The table below lists the band gap, ionisation energy and electron affinity of 13 films that contain nitrogen, calculated at the SCAN level with VASP 6.6.1. Structural relaxation was carried out separately, with PBEsol, prior to these calculations.

| crystal | crystal structure | film | band gap (eV) | ionisation energy (eV) | electron affinity (eV) |
|---|---|---|---|---|---|
| NbNO(100) | I4_1md | 7.8 Å | 1.8 | 6.63 | 4.83 |
| GaIn3N4(010) | Cm | 5.2 Å | 0.7 | 5.48 | 4.80 |
| GaInN2(010) | Cm | 5.0 Å | 0.9 | 5.57 | 4.71 |
| Si3N4(0001) | P6_3/m | 4.4 Å | 1.5 | 6.05 | 4.54 |
| MgGeN2(11-20) | P3m1 | 6.4 Å | 1.3 | 5.29 | 3.97 |
| Ga5In3Sb2N10(11-20) | – | 8 Å, Sb at the surface | 1.6 | 5.21 | 3.63 |
| Sc2AlGaN4(110) | P4/mmm | 6.5 Å | 0.6 | 3.95 | 3.34 |
| AlN(10-10) | wurtzite | 5.4 Å | 3.0 | 5.93 | 2.91 |
| Li3Mg4AgN4(101) | – | 12 Å, Ag at the surface | 0.3 | 3.18 | 2.89 |
| Y2ScInN4(110) | P4mm | 9.5 Å | 1.4 | 3.60 | 2.23 |
| Sc3Al2N5(001) | Immm | 15.2 Å | 1.0 | 3.17 | 2.22 |
| Sc3AlN4(010) | P2_1/m | 4.6 Å | 1.5 | 3.65 | 2.17 |
| ScAlN2(110) | P4/mmm | 8.6 Å | 1.8 | 3.76 | 1.96 |

At the top of the range for electron affinity is NbNO(100), with 4.83 eV. At the bottom is ScAlN2(110), with 1.96 eV. The data suggest that the ionisation energy is generally higher for crystals with a larger electron affinity. This does not hold for every pair. MgGeN2(11-20) has the larger electron affinity (3.97 eV against 2.91 eV for AlN(10-10)), yet its ionisation energy is lower: 5.29 eV against 5.93 eV. Another departure from the trend is seen with Li3Mg4AgN4(101) and ScAlN2(110). The electron affinity of Li3Mg4AgN4(101) is larger than that of ScAlN2(110) (2.89 eV against 1.96 eV), but the ionisation energy of Li3Mg4AgN4(101) is lower, at 3.18 eV compared with 3.76 eV. The electron affinity hardly differs between AlN(10-10) and Li3Mg4AgN4(101) (2.91 eV, 2.89 eV), whereas the ionisation energy does (5.93 eV, 3.18 eV). Averaged over the 5 crystals that contain scandium, the electron affinity is 2.38 eV. For the others the mean is 4.04 eV.